The table below lists the Grüneisen parameter, formation energy, elastic constant C13 and minimum optical phonon frequency of 9 crystals that contain germanium, calculated with PET-OMAD-S in UPET 0.3.1.

| crystal | Grüneisen parameter at 300 K | formation energy (eV/atom) | C13 (GPa) | min. optical phonon at Γ (cm⁻¹) |
|---|---|---|---|---|
| SrGe2 (CdI2 type) | 1.09 | −0.5417 | 34.44 | 120.7 |
| ZnGeAs2 (I-42d) | 0.84 | −0.1284 | 48.03 | 67.0 |
| CuGeP2 (I-42d) | 0.62 | −0.0541 | 79.83 | 91.9 |
| MgGeAs2 (I-42d) | 0.58 | −0.2327 | 43.42 | 61.0 |
| MgGeP2 (I-42d) | 0.48 | −0.2924 | 54.43 | 96.6 |
| Si2Ge (P3m1) | 0.43 | 0.0092 | 40.77 | 69.5 |
| Si7Ge (R3m) | 0.39 | 0.0042 | 44.04 | 70.2 |
| Si5Ge (P3m1) | 0.33 | 0.0060 | 43.48 | 77.3 |
| Ge2SnPb (P-4m2) | 0.33 | 0.1566 | 35.77 | 20.8 |

A mean Grüneisen parameter of 0.38 is found for the 3 crystals that contain silicon, compared with 0.66 for the rest of the table. The Grüneisen parameter and the formation energy tend to move in opposite directions: crystals with a larger Grüneisen parameter mostly show a lower formation energy. Compared with MgGeP2, ZnGeAs2 has the larger Grüneisen parameter (0.84 against 0.48) and nevertheless the higher formation energy (−0.1284 eV/atom against −0.2924 eV/atom), contrary to the tendency.